Elastic constant C12, shear modulus and elastic constant C44 of crystals that contain vanadium

For 8 crystals that contain vanadium, the table gives the elastic constant C12, shear modulus and elastic constant C44 as calculated with SevenNet-0 in SevenNet.

| crystal | C12 (GPa) | shear modulus (GPa) | C44 (GPa) |
|---|---|---|---|
| Ta4NbVN6 (P-6) | 254 | 68.8 | 86 |
| Hf3V2N5 (R-3m) | 231 | 70.9 | 80 |
| Ti3V3Si2Ge (P-6) | 141 | 51.7 | 63 |
| Ta2NbVC2 (P3m1) | 132 | 66.6 | 52 |
| V4FeS8 (F-43m) | 52 | 33.7 | 34 |
| V3Ga3N8 (P-6) | 108 | 22.7 | 20 |
| Li2V3MnO8 (R3m) | 111 | 24.6 | 19 |
| Cs2CaV4O12 (P4/mmm) | 25 | 15.1 | 10 |

In most cases, a crystal with a higher elastic constant C44 also has a higher elastic constant C12. Against this tendency, V4FeS8 has a higher elastic constant C44 than Li2V3MnO8 (34 GPa against 19 GPa) and still a lower elastic constant C12 (52 GPa against 111 GPa). Splitting the table, the 3 crystals that contain nitrogen give a mean elastic constant C12 of 198 GPa and the remaining ones 92 GPa.